Calculated distance to the site's neighbours, change in volume per atom and substitution energy for 11 phosphorus-doped crystals are tabulated here. Method: MACE-MPA-0, program: MACE.

| crystal | crystal structure | defect | mean distance to neighbours (Å) | change in volume (%) | substitution energy (eV) |
|---|---|---|---|---|---|
| BeSe | zinc blende | P-doped, cell of 54 atoms | 2.10 | -0.154 | 1.332 |
| GeSn | Imm2 | P-doped, cell of 30 atoms | 2.55 | -0.622 | 0.109 |
| Al2O3 | R-3 | P-doped, cell of 40 atoms | 2.28 | 4.713 | 9.057 |
| In4CN3 | Pm-3m | P-doped, cell of 32 atoms | 2.52 | 3.289 | -1.471 |
| La2CuO4 | I4/mmm | P-doped, cell of 35 atoms | 2.23 | 2.206 | 6.369 |
| VTl3Se4 | I-43m | P-doped, cell of 32 atoms | 2.20 | -0.888 | 1.849 |
| TiSiC2 | P3m1 | P-doped, cell of 36 atoms | 2.29 | 2.040 | -0.349 |
| Zr2HfCN2 | P-3m1 | P-doped, cell of 24 atoms | 2.45 | 2.893 | 0.882 |
| ZrC | rock salt | P-doped, cell of 32 atoms | 2.50 | 2.101 | 0.012 |
| C | diamond | P-doped, cell of 54 atoms | 1.69 | 2.660 | 3.828 |
| Mg2CdSe3 | Cc | P-doped, cell of 36 atoms | 2.46 | 0.103 | 1.720 |

- The distance to the site's neighbours ranges from 1.69 Å for P-doped C to 2.55 Å for P-doped GeSn.
- Crystals with a larger distance to the site's neighbours mostly have a lower substitution energy.
- Not every pair follows this. For P-doped Al2O3 the distance to the site's neighbours is 2.28 Å, for P-doped BeSe it is 2.10 Å, yet the substitution energy of P-doped Al2O3, at 9.057 eV, is higher than the 1.332 eV of P-doped BeSe.
- P-doped GeSn against P-doped TiSiC2 breaks the tendency too. The distance to the site's neighbours of P-doped GeSn is larger (2.55 Å vs. 2.29 Å), but its substitution energy, 0.109 eV, is higher than the -0.349 eV of P-doped TiSiC2.
- A similar distance to the site's neighbours does not ensure a similar substitution energy: P-doped La2CuO4 and P-doped VTl3Se4 have 2.23 Å and 2.20 Å, yet 6.369 eV and 1.849 eV.